This entry collects 11 sheets that contain tellurium. For each one I list the electron affinity and band gap, calculated in GPAW 26.7.0 at the HSE06@PBE level. All geometries come from an earlier relaxation with r2SCAN+rVV10.

| crystal | form | electron affinity (eV) | band gap (eV) |
|---|---|---|---|
| W2Te3S | single layer | 3.338 | 1.50 |
| MoTe2 | parallel, Te over Te | 3.434 | 1.49 |
| PbPTe3 | 2 layers | 3.868 | 1.46 |
| WMoTe3Se | 2 layers | 3.587 | 1.43 |
| MoTe4Br | 2 layers | 3.752 | 1.40 |
| Sn2TeSe | single layer | 3.174 | 1.27 |
| WTe2 | 4 layers | 3.401 | 1.27 |
| GeBiSbTe4 | single layer | 3.960 | 1.21 |
| BiSb5Te6Se3 | 2 layers | 4.277 | 0.75 |
| SnBiSbTe4 | 2 layers | 4.192 | 0.72 |
| GeSnSb4Te8 | 2 layers | 4.044 | 0.68 |

BiSb5Te6Se3 has the largest electron affinity in the table (4.277 eV), and Sn2TeSe has the smallest electron affinity (3.174 eV). Crystals with a larger band gap mostly have a smaller electron affinity, though not in every case. One exception is PbPTe3: its band gap is larger than that of Sn2TeSe (1.46 eV against 1.27 eV), yet its electron affinity is larger (3.868 eV against 3.174 eV). Mean electron affinity: 4.118 eV over the 4 crystals that contain antimony, 3.508 eV over all others.